# Crystals that contain hafnium: elastic constant C11, longitudinal speed of sound, shear modulus and refractive index

Here are 6 crystals that contain hafnium with their elastic constant C11, longitudinal speed of sound, shear modulus and refractive index. The values come from PBE calculations run in the unnamed code.

```
crystal                    C11 (GPa)  longitudinal speed of sound (km/s)  shear modulus (GPa)  long-wavelength refractive index
Hf3Ge3N8 (P-6)                186.85                                5.27                 38.5                               2.4
Hf3Si3N8 (P-6)                222.74                                5.87                 44.0                               2.4
HfPtSi (half-Heusler)         223.66                                4.59                 64.4                               4.0
Hf2GeN4 (I-42d)               229.02                                5.20                 69.1                               2.7
HfPbO3 (cubic perovskite)     312.10                                5.25                 84.6                               2.6
HfSiO4 (I4_1/amd)             395.33                                7.20                103.6                               2.0
```

Of all the crystals here, HfSiO4 has the lowest refractive index, 2.0, and HfPtSi the highest, 4.0. On the whole, longitudinal speed of sound goes down as refractive index goes up: where the refractive index is higher, the longitudinal speed of sound tends to be lower.